### Summary of calculated defect formation energy and maximum shift of a host atom in point defects in crystals that contain selenium

We calculated the defect formation energy and maximum shift of a host atom of 16 point defects in crystals that contain selenium with MACE-MPA-0+D3(BJ), using MACE 0.3.16, and collect the results here.

```
crystal       crystal structure                                                                                     defect  defect formation energy (eV)  max. shift of a host atom (Å)
Ga4Te3Se                   P3m1               Li interstitial, +2.25% biaxial strain in the (0001) plane, cell of 33 atoms                          -0.9                          0.056
InCuSe2                   I-42d                                                        Cu-on-Se antisite, cell of 32 atoms                           2.7                          0.534
Ti2Sn2SeS7                 P3m1                                          Ti-on-Sn antisite (site 1 of 2), cell of 36 atoms                          -2.1                          0.101
BiSbTe2Se                   R3m                                                          Bi interstitial, cell of 31 atoms                           1.0                          3.433
BeSe                   wurtzite                  Be interstitial, −3% biaxial strain in the (0001) plane, cell of 37 atoms                           3.6                          0.128
GaSe                      P-6m2                                                 Se vacancy (site 2 of 2), cell of 31 atoms                           2.9                          0.219
Sn2Se3S                    P3m1                                         Se-on-Sn antisite (next to 6 Se), cell of 24 atoms                           1.6                          0.065
Zn2SeS                    P-4m2                                                          Zn interstitial, cell of 33 atoms                           2.1                          0.234
W3MoSe3S5                  P3m1                                                          Cu interstitial, cell of 37 atoms                           0.6                          0.239
InSe                      P-6m2  Se-on-In antisite (site 2 of 2), +2% biaxial strain in the (0001) plane, cell of 32 atoms                           0.9                          0.837
Bi2Sb2Te3Se3                R3m                                                 Se vacancy (site 2 of 3), cell of 29 atoms                           2.0                          0.185
Ga3InSe2S2                 P3m1                                                Se vacancy (next to 3 In), cell of 31 atoms                           1.5                          0.329
ZnSe                zinc blende                                                          Zn interstitial, cell of 33 atoms                           3.6                          0.207
Cs2Se                      Pnma                                                           H interstitial, cell of 25 atoms                           1.0                          0.262
Hf2SeS3                    P3m1                                                          Hf interstitial, cell of 25 atoms                          -1.9                          0.192
Mo2SeS3                  Pmn2_1                                                  S vacancy (site 3 of 3), cell of 23 atoms                           3.2                          0.086
```

In this table, the Bi interstitial in BiSbTe2Se has the largest maximum shift of a host atom, at 3.433 Å, and the Li interstitial in Ga4Te3Se the smallest, at 0.056 Å. Sorting the crystals by defect formation energy does not put them in any recognizable order of maximum shift of a host atom. The mean maximum shift of a host atom is 1.225 Å for the 3 crystals that contain tellurium and 0.264 Å for all others. For the defect energies, the defects are neutral and atoms are exchanged with the pure elements.